Below are lattice parameter c, formation energy, density and lattice parameter b for 8 crystals of space group P2/m that contain silicon. The values come from PBE calculations run in SIESTA. PBE usually gives volumes slightly larger than measured, and so densities slightly too low.

| crystal | c (Å) | formation energy (eV/atom) | density (g/cm³) | b (Å) |
|---|---|---|---|---|
| ZrSi3O8 | 8.9422 | −2.645 | 4.5 | 2.8479 |
| Mg4SiSnO8 | 9.3393 | −2.500 | 4.2 | 3.0093 |
| CoIr2RuSi8 | 7.0452 | −0.369 | 7.1 | 3.8949 |
| CoPtRu2Si8 | 7.1163 | −0.351 | 6.3 | 3.8733 |
| CoNi2RuSi8 | 6.7900 | −0.341 | 5.0 | 3.8458 |
| CoNiRu2Si8 | 7.0549 | −0.334 | 5.3 | 3.8313 |
| Ti2CoRuSi8 | 8.1841 | −0.319 | 4.3 | 3.6656 |
| CoPdRu2Si8 | 7.1826 | −0.295 | 5.5 | 3.8587 |

Mg4SiSnO8 has the largest lattice parameter c in the table, 9.3393 Å. CoNi2RuSi8 has the smallest, 6.7900 Å. Mostly, the lattice parameter c is smaller in crystals whose lattice parameter b is larger. CoPtRu2Si8 and CoNi2RuSi8 go against this. CoPtRu2Si8 has the larger lattice parameter b (3.8733 Å against 3.8458 Å), yet its lattice parameter c is larger: 7.1163 Å against 6.7900 Å. Down the group the lattice parameter c shows no consistent rise or fall: CoNiRu2Si8 7.0549 Å, CoPdRu2Si8 7.1826 Å, CoPtRu2Si8 7.1163 Å.